# Table of density and volume per atom for crystals that contain nickel

This table holds calculated density and volume per atom for 8 crystals that contain nickel, obtained with PBE in the unnamed plane-wave code.

| crystal | density (g/cm³) | volume per atom (Å³) |
|---|---|---|
| Al3NiPd2 (P-3m1) | 7.06 | 13.81 |
| Ni3Si (P-6m2) | 6.10 | 13.90 |
| NiPdIrWMo (P3m1) | 14.14 | 14.96 |
| Cr2Ni (cubic Laves) | 7.66 | 11.76 |
| Ni3O (Pm-3n) | 7.42 | 10.75 |
| Be2NiH (P4/mmm) | 3.95 | 8.17 |
| MgNi3Te4 (I-42m) | 5.71 | 25.86 |
| Al4Co3Ni (P4/mmm) | 6.06 | 11.76 |

In this set, the volume per atom did not follow the density in any recognisable pattern. We took density as mean atomic mass over volume per atom, in u/Å³, and converted to g/cm³ with a factor of 1.6605. Of all entries, the volume per atom was largest for MgNi3Te4 (25.86 Å³) and smallest for Be2NiH (8.17 Å³).